# Table of band gap and formation energy for crystals of space group P1

8 crystals of space group P1. Columns: band gap and formation energy. Values calculated with PBEsol, run in GPAW. Mean atomic mass: taken from the formula, not computed.

| crystal | band gap (eV) | mean atomic mass (u) | formation energy (eV/atom) |
|---|---|---|---|
| Cd2GeSnAs4 | 0.00 | 89.48 | -0.020 |
| Al3Pd2Pt2Ge | 0.00 | 94.57 | -0.842 |
| Si2Bi3PO14 | 0.58 | 46.90 | -1.473 |
| ZrW3O8 | 0.00 | 64.23 | -2.119 |
| Mg4ZnCdO6 | 1.95 | 30.92 | -2.173 |
| ZrSiGeSnO8 | 3.26 | 36.55 | -2.227 |
| Mg4Si2GeSnO12 | 2.85 | 26.84 | -2.418 |
| CsAlSiO4 | 4.03 | 36.00 | -2.731 |

In most rows a higher formation energy goes with a smaller band gap. Si2Bi3PO14 vs ZrW3O8: the formation energy of Si2Bi3PO14 is higher (-1.473 eV/atom vs -2.119 eV/atom), its band gap larger (0.58 eV vs 0.00 eV). Contrary to the trend. Crystals that contain silicon: 4, mean band gap 2.68 eV. All others: mean 0.49 eV.